Computed band gaps: crystals that contain gallium

This page collects calculated band gaps for 12 crystals that contain gallium. The calculations were carried out in the unnamed plane-wave code at the HSE06 level. Prior to these calculations, the structures were relaxed with r2SCAN. Unlike the other columns, the mean atomic mass follows directly from the formula.

| crystal | mean atomic mass (u) | band gap (eV) |
|---|---|---|
| GaRu3Ge2 (P-6m2) | 86.4 | 0.00 |
| GaAs (NiAs type) | 72.3 | 0.00 |
| GaNi7P2 (I4/mmm) | 54.3 | 0.00 |
| AlGaNi2 (P4/mmm) | 53.5 | 0.00 |
| HfZn3AlGa2 (C2/c) | 77.3 | 0.00 |
| ZnGaAgSe3 (Cm) | 80.0 | 1.10 |
| GaBP2 (Cm) | 35.6 | 1.67 |
| Ga2In3P5 (Imm2) | 63.9 | 1.74 |
| Sc2GaN3 (Cmc2_1) | 33.6 | 2.15 |
| GaAlP2 (P3m1) | 39.7 | 2.24 |
| GaN (zinc blende) | 41.9 | 3.00 |
| AlGa7N8 (P3m1) | 39.2 | 3.48 |

Band gap and mean atomic mass tend to run in opposite directions: where the band gap is larger, the mean atomic mass is mostly lower. This does not hold for every pair. ZnGaAgSe3 has a larger band gap than GaNi7P2 (1.10 eV against 0.00 eV), but a higher mean atomic mass (80.0 u against 54.3 u). The mean band gap is 2.88 eV for the 3 crystals that contain nitrogen and 0.75 eV for all others.